Results of a calculation of defect formation energy and maximum atomic spin moment for point defects in crystals that contain iodine

For this numerical experiment the defect formation energy and maximum atomic spin moment of 9 point defects in crystals that contain iodine were calculated with PBE+D3(BJ), using VASP, and the results are collected in the following table.

```
crystal    crystal structure                                            defect  defect formation energy (eV)  max. spin moment of an atom (μB)
Pb2I3Br                 P3m1                      Br vacancy, cell of 23 atoms                          2.98                             0.104
NbI2O                     C2                      Nb vacancy, cell of 31 atoms                          5.42                             0.382
Sb4Se3SI4                 Pm  Se-on-I antisite (site 3 of 4), cell of 24 atoms                          1.67                             0.173
LiAuI4                P2_1/c         I vacancy (2-fold site), cell of 23 atoms                          1.47                             0.228
PI3                      R-3                  F interstitial, cell of 33 atoms                         -1.89                             0.149
Sb2SeSI2              Pmn2_1  S-on-Sb antisite (3-fold site), cell of 24 atoms                          1.87                             0.224
TiVI6                  P-31m                  C interstitial, cell of 25 atoms                          3.02                             2.218
NiIBr                    R3m                  H interstitial, cell of 25 atoms                          0.59                             1.259
SbSeI                   Pnma                Se-on-I antisite, cell of 24 atoms                          1.67                             0.266
```

Within the table, the Nb vacancy in NbI2O has the highest defect formation energy, at 5.42 eV, while the F interstitial in PI3 has the lowest, at -1.89 eV. No evident connection between the maximum atomic spin moment and the defect formation energy can be read from the table. Energies of the defects are given for neutral defects and for exchange of atoms with the pure elements.